**Defect formation energy, maximum shift of a host atom and outward shift of the neighbours across a set of point defects in crystals that contain tellurium**

Calculated with PET-OMat-S+D3(BJ) in UPET, the defect formation energy, maximum shift of a host atom and outward shift of the neighbours of 8 point defects in crystals that contain tellurium are collected in the table below.

```
crystal     crystal structure                                                                                           defect  defect formation energy (eV)  max. shift of a host atom (Å)  mean outward shift of neighbours (Å)
ScSb3Te6                  R3m                                                       Te vacancy (site 4 of 6), cell of 29 atoms                          1.36                           0.20                                 -0.17
Ga3InTeSe3               P3m1  Ga vacancy (next to 1 Ga and 3 Se), −0.75% biaxial strain in the (0001) plane, cell of 31 atoms                          1.40                           2.29                                 -0.65
BiSbTe2Se                  Cm                                                       Se vacancy (3-fold site), cell of 29 atoms                          1.83                           0.56                                 -0.13
CdTe                 wurtzite                                                                     Te vacancy, cell of 35 atoms                          2.45                           0.97                                 -0.23
Cd3Te2Se                 P3m1                                                                     Se vacancy, cell of 23 atoms                          2.56                           0.85                                 -0.13
Cd6TeSe2S3                 Cm                                                       Se vacancy (site 2 of 2), cell of 35 atoms                          2.73                           0.83                                 -0.30
ScSbTe2Se                 R3m                                                                     Se vacancy, cell of 34 atoms                          3.43                           0.33                                  0.33
Sr3Te2Se                P-6m2                                                      Sr vacancy (next to 6 Te), cell of 23 atoms                          5.56                           0.03                                  0.00
```

Taken over the whole table, a smaller maximum shift of a host atom is mostly found together with a larger outward shift of the neighbours. The tendency does not hold for the Se vacancy in BiSbTe2Se and the Te vacancy in ScSb3Te6. Of the two, the Se vacancy in BiSbTe2Se has the larger outward shift of the neighbours (-0.13 Å against -0.17 Å), while its maximum shift of a host atom is larger: 0.56 Å against 0.20 Å. Among these crystals, the Se vacancy in ScSbTe2Se has the largest outward shift of the neighbours, at 0.33 Å, while the Ga vacancy in Ga3InTeSe3 has the smallest, at -0.65 Å. The 3 crystals that contain antimony have a mean outward shift of the neighbours of 0.01 Å, the others one of -0.26 Å. All defects are taken as neutral, with energies referred to atoms exchanged with the pure elements.